**Table of change in volume per atom and distance to the site's neighbours for tin-doped crystals**

For 18 tin-doped crystals, the table gives the change in volume per atom and distance to the site's neighbours as calculated with PBEsol in GPAW.

```
crystal      crystal structure                      defect  change in volume (%)  mean distance to neighbours (Å)
MgGeN2                    P3m1  Sn-doped, cell of 36 atoms                 1.693                            1.958
Si6Ge                       Cm  Sn-doped, cell of 28 atoms                 1.574                            2.541
Si7Ge5                      R3  Sn-doped, cell of 24 atoms                 1.899                            2.557
Al2InP3                     Cm  Sn-doped, cell of 36 atoms                 0.284                            2.564
Al4SbAs3                 P-43m  Sn-doped, cell of 32 atoms                 0.214                            2.590
Al5As3P2                   R3m  Sn-doped, cell of 30 atoms                 1.758                            2.599
AlGa2In2As5                R3m  Sn-doped, cell of 30 atoms                 0.804                            2.620
Ga2In2SbAs3                R3m  Sn-doped, cell of 32 atoms                 0.838                            2.647
Ta2Nb2AsP3                  C2  Sn-doped, cell of 32 atoms                 1.363                            2.666
AlInAs2                    R3m  Sn-doped, cell of 32 atoms                 2.022                            2.679
In4SbAs3                 P-43m  Sn-doped, cell of 32 atoms                 0.032                            2.729
LiGa2Pt                Heusler  Sn-doped, cell of 32 atoms                 1.781                            2.731
MnTl2GeTe4               I-42m  Sn-doped, cell of 32 atoms                 0.842                            2.784
Al4InSb5                   R3m  Sn-doped, cell of 30 atoms                 2.116                            2.860
Al2Cu                    P-3m1  Sn-doped, cell of 27 atoms                 2.578                            2.878
TiNbAl6                 P4/mmm  Sn-doped, cell of 32 atoms                 1.379                            2.882
Mg3Sb2                   P-3m1  Sn-doped, cell of 30 atoms                 0.022                            2.908
Ti4AlSbC2                P-6m2  Sn-doped, cell of 32 atoms                 0.661                            3.012
```

No clear relation between distance to the site's neighbours and change in volume per atom appears in these data. The distance to the site's neighbours ranges from 1.958 Å for Sn-doped MgGeN2 to 3.012 Å for Sn-doped Ti4AlSbC2.